### Calculated Poisson's ratio and minimum optical phonon frequency of crystals of space group C2/m

We calculated the Poisson's ratio and minimum optical phonon frequency of 10 crystals of space group C2/m. The method was PET-OMat-S, and the program was UPET 0.3.1. The results are in the table.

<table>
<tr><th>crystal</th><th>Poisson's ratio</th><th>min. optical phonon at Γ (cm⁻¹)</th></tr>
<tr><td>ZrW3N4</td><td>0.37</td><td>-188.1</td></tr>
<tr><td>Ni3Cu5Pt2</td><td>0.33</td><td>78.6</td></tr>
<tr><td>In2Ni3Sb2</td><td>0.31</td><td>85.9</td></tr>
<tr><td>CoNi3Pt2</td><td>0.30</td><td>77.6</td></tr>
<tr><td>LiTl2Bi3Se6</td><td>0.30</td><td>-80.7</td></tr>
<tr><td>CoNi2</td><td>0.28</td><td>116.1</td></tr>
<tr><td>TaIr5</td><td>0.26</td><td>110.9</td></tr>
<tr><td>Sc2AlInN4</td><td>0.26</td><td>143.1</td></tr>
<tr><td>FeCo2Pt3</td><td>0.23</td><td>84.1</td></tr>
<tr><td>TiNb2Al9</td><td>0.20</td><td>139.3</td></tr>
</table>

A higher minimum optical phonon frequency generally went with a lower Poisson's ratio. This was a tendency, not a strict rule. An exception appeared with CoNi2. Its minimum optical phonon frequency of 116.1 cm⁻¹ exceeded the 84.1 cm⁻¹ of FeCo2Pt3. Its Poisson's ratio of 0.28 was nonetheless higher than that of FeCo2Pt3, which was 0.23.

The same happened with Ni3Cu5Pt2 and LiTl2Bi3Se6. Ni3Cu5Pt2 had a higher minimum optical phonon frequency (78.6 cm⁻¹ for Ni3Cu5Pt2, -80.7 cm⁻¹ for LiTl2Bi3Se6). But its Poisson's ratio was higher, at 0.33 compared with 0.30. The highest minimum optical phonon frequency belonged to Sc2AlInN4. It came to 143.1 cm⁻¹. The lowest belonged to ZrW3N4, at -188.1 cm⁻¹. A negative phonon frequency in the table was not a real negative value. It stood for an imaginary frequency. Imaginary frequencies indicated that the structure was unstable in this form.